### Crystals of space group P4/nmm: density of states near the Fermi level, shear modulus and elastic constant C44

The table below lists the density of states near the Fermi level, shear modulus and elastic constant C44 of 6 crystals of space group P4/nmm, all calculated with r2SCAN in the unnamed code.

| crystal | DOS within 0.2 eV of the Fermi level (states/eV per atom) | shear modulus (GPa) | C44 (GPa) |
|---|---|---|---|
| LiMgSb | 0.1 | 28.35 | 36.49 |
| LiMgBi | 0.2 | 23.59 | 29.82 |
| LaAuSb2 | 0.2 | 26.01 | 18.30 |
| ZrNiP2 | 0.4 | 83.83 | 82.35 |
| ThBiTe | 0.5 | 30.06 | 30.44 |
| TaPd | 0.5 | 72.29 | 118.58 |

Crystals with a higher elastic constant C44 tend to have a higher shear modulus as well, though there are exceptions. Exceptions exist. Take LiMgSb: its elastic constant C44, 36.49 GPa, is higher than that of ThBiTe, 30.44 GPa. Yet its shear modulus, 28.35 GPa, is lower than that of ThBiTe, 30.06 GPa. At the top end of the shear modulus range sits ZrNiP2 with 83.83 GPa, and at the bottom end sits LiMgBi with 23.59 GPa.